For 18 crystals of space group C2/m, we calculated band gaps with r2SCAN as implemented in VASP 6.6.1, and the results are collected below. Before these calculations, the crystal structures were relaxed with a different method, PBEsol. Unlike the other columns, the mean atomic mass needs no calculation, since the formula fixes it.

| crystal | band gap (eV) | mean atomic mass (u) |
|---|---|---|
| Ta2Co3RhRu2 | 0.00 | 105.47 |
| W3MoSi8 | 0.00 | 72.68 |
| WSe3 | 0.00 | 105.19 |
| Hf3GeO8 | 3.01 | 61.34 |
| W3Mo2 | 0.00 | 148.68 |
| YSc5N6 | 0.33 | 33.14 |
| ZnSnO3 | 2.25 | 46.42 |
| ZrSi4GeN8 | 1.91 | 27.73 |
| NbWSi4 | 0.00 | 64.85 |
| Zr3Hf2N5 | 0.00 | 70.07 |
| TiMoN2O2 | 1.86 | 33.97 |
| InTe | 0.32 | 121.21 |
| Zn2GeSn2O8 | 2.17 | 43.75 |
| HfTiN2 | 0.00 | 63.59 |
| Li5NbO5 | 3.59 | 18.87 |
| V2CdO6 | 2.39 | 34.48 |
| Sc4AlN5 | 0.58 | 27.68 |
| Fe3Ni2Pd | 0.00 | 65.22 |

If you compare crystals two at a time, the one with the higher mean atomic mass mostly has the smaller band gap. The tendency does not hold for Hf3GeO8 and Sc4AlN5. The mean atomic mass is 61.34 u for Hf3GeO8 and 27.68 u for Sc4AlN5, while the band gap is 3.01 eV and 0.58 eV respectively, so the band gap of Hf3GeO8 is larger.

NbWSi4 and InTe form one more exception. Although InTe has the higher mean atomic mass (121.21 u, compared with 64.85 u for NbWSi4), the band gap of InTe is larger, at 0.32 eV against 0.00 eV. The 6 crystals that contain oxygen have a mean band gap of 2.54 eV, and the others one of 0.26 eV.